This table holds calculated lattice parameter a, band gap and density for 12 crystals of space group R3m that contain antimony. The calculations used PBE+D3(BJ) and were run in the unnamed plane-wave code. Mean atomic masses are taken from the formulas and are not calculated results.

| crystal | a (Å) | band gap (eV) | mean atomic mass (u) | density (g/cm³) |
|---|---|---|---|---|
| ZnSiSb2 | 4.279 | 0.00 | 84 | 5.1 |
| ScSbTe2S | 4.039 | 0.71 | 91 | 5.5 |
| BiSbS3 | 3.947 | 0.40 | 85 | 5.8 |
| GaSbTe2S | 4.059 | 0.00 | 96 | 6.0 |
| InSb3Se6 | 4.019 | 0.19 | 95 | 6.1 |
| BiSbSeS2 | 3.996 | 0.30 | 95 | 6.2 |
| BiSb3Te3S3 | 4.115 | 0.32 | 105 | 6.3 |
| ScSb3Te2Se | 4.163 | 0.00 | 106 | 6.3 |
| SbAsTe2Se | 4.069 | 0.27 | 106 | 6.4 |
| InSb3Te6 | 4.275 | 0.00 | 125 | 6.6 |
| BiSb3Te5Se | 4.261 | 0.15 | 129 | 6.9 |
| Bi3SbTe3Se3 | 4.236 | 0.17 | 137 | 7.5 |

Where the band gap is larger, the lattice parameter a is mostly smaller. Bi3SbTe3Se3 does not follow this: its band gap is larger than that of GaSbTe2S (0.17 eV against 0.00 eV), yet its lattice parameter a is larger (4.236 Å against 4.059 Å). The mean lattice parameter a is 4.031 Å for the 5 crystals that contain sulfur and 4.186 Å for all other crystals in the table. At the top of the lattice parameter a range is ZnSiSb2 with 4.279 Å, and at the bottom is BiSbS3 with 3.947 Å.